### Data for crystals that contain vanadium: calculated elastic constant C12, shear modulus and volume per atom

The table below lists the elastic constant C12, shear modulus and volume per atom of 14 crystals that contain vanadium. All values were calculated with MACE-MPA-0 in MACE.

| crystal | structure | C12 (GPa) | shear modulus (GPa) | volume per atom (Å³) |
|---|---|---|---|---|
| VRuN2 | P-6m2 | 271 | 110.6 | 9.2 |
| VCrMo2N4 | P-6m2 | 271 | 183.3 | 9.3 |
| Nb2VCN2 | P-6m2 | 191 | 104.0 | 10.4 |
| Hf2V2WC5 | R-3m | 190 | 177.3 | 10.6 |
| ZrHfVN3 | I4mm | 174 | 111.3 | 11.1 |
| TaV3C4 | P-6m2 | 232 | 55.0 | 11.4 |
| Li2VBiO6 | P4/m | 118 | 58.1 | 11.7 |
| LaV2AgO6 | P4/mmm | 136 | 59.8 | 11.9 |
| Ti2V2SiGe | P4mm | 164 | 69.8 | 14.7 |
| VPt4Ge | P-6m2 | 226 | 31.1 | 15.4 |
| VGaGeC | P3m1 | 79 | 22.6 | 15.4 |
| Hf2VCo | P4/mmm | 82 | 56.5 | 16.8 |
| Hf2VNi | P4/mmm | 84 | 49.0 | 17.0 |
| CsV2P2 | I4/mmm | 32 | 26.2 | 22.4 |

Of the crystals listed, CsV2P2 has the largest volume per atom, at 22.4 Å³, and VRuN2 has the smallest volume per atom, at 9.2 Å³. As a rule, crystals with a higher shear modulus have a smaller volume per atom, though the tendency is not strict. One exception is Ti2V2SiGe. Its shear modulus is higher than that of TaV3C4 (69.8 GPa against 55.0 GPa), yet its volume per atom is larger (14.7 Å³ against 11.4 Å³). The 4 crystals that contain nitrogen have a mean volume per atom of 10.0 Å³. For the others the mean is 14.7 Å³.